## Calculated elastic constant C11 and Poisson's ratio of crystals that contain antimony

I calculated the elastic constant C11 and Poisson's ratio of 6 crystals that contain antimony with AM05, using SIESTA, and collected the results in the table below.

| crystal | structure | C11 (GPa) | Poisson's ratio |
|---|---|---|---|
| Li2TaSbO6 | R-3 | 269 | 0.22 |
| BaMg2Sb2 | P-3m1 | 75 | 0.23 |
| InSb | zinc blende | 61 | 0.28 |
| SnSb | rock salt | 143 | 0.29 |
| InCu2Sb | P-6m2 | 117 | 0.34 |
| PtSb | NiAs type | 161 | 0.40 |

The elastic constant C11 ranges from 61 GPa for InSb up to 269 GPa for Li2TaSbO6. The Poisson's ratio and the elastic constant C11 appear unrelated in this set of crystals.